What follows is a table of effective electron mass and band gap for 17 crystals that contain bismuth, computed with r2SCAN+D4 in VASP.

```
crystal      structure  electron mass (mₑ)  band gap (eV)
BiSbSe3            R3m                0.15           0.43
Li5BiO           F-43m                0.07           0.52
Bi4Te4SeS         P2/m                0.11           0.61
Bi2Se3            R-3m                0.15           0.66
BiI               C2/m                0.21           0.98
BiSbTe2S           R3m                0.19           1.02
BiTeI           P6_3mc                0.35           1.51
LiBiO3             R-3                0.39           1.69
BiSeCl            Pnma                0.39           1.97
Bi4Se3SCl4          Pm                0.39           2.02
BiSI              Pnma                0.36           2.12
BiSCl             Pnma                0.65           2.18
Mg3Bi2S2Cl8       C2/m                0.99           2.25
BiSBr             Pnma                0.41           2.30
Bi2O3            Fd-3m                0.54           2.84
AlBiO3             R3c                0.38           3.35
Hg3Bi2S2Cl8       C2/m                1.42           3.37
```

The effective electron mass and the band gap mostly move together in this table, with a larger effective electron mass usually meaning a larger band gap. The tendency does not hold for BiSCl and AlBiO3. Although BiSCl has a larger effective electron mass (0.65 mₑ against 0.38 mₑ), its band gap (2.18 eV) is smaller than that of AlBiO3 (3.35 eV). The same kind of exception shows up for LiBiO3 and BiSI. Going by effective electron mass, LiBiO3 is ahead with 0.39 mₑ to 0.36 mₑ, and still its band gap of 1.69 eV is smaller than the 2.12 eV we get for BiSI. Averaged over the 5 crystals that contain selenium, the band gap is 1.14 eV. For the remaining crystals the mean is 2.01 eV.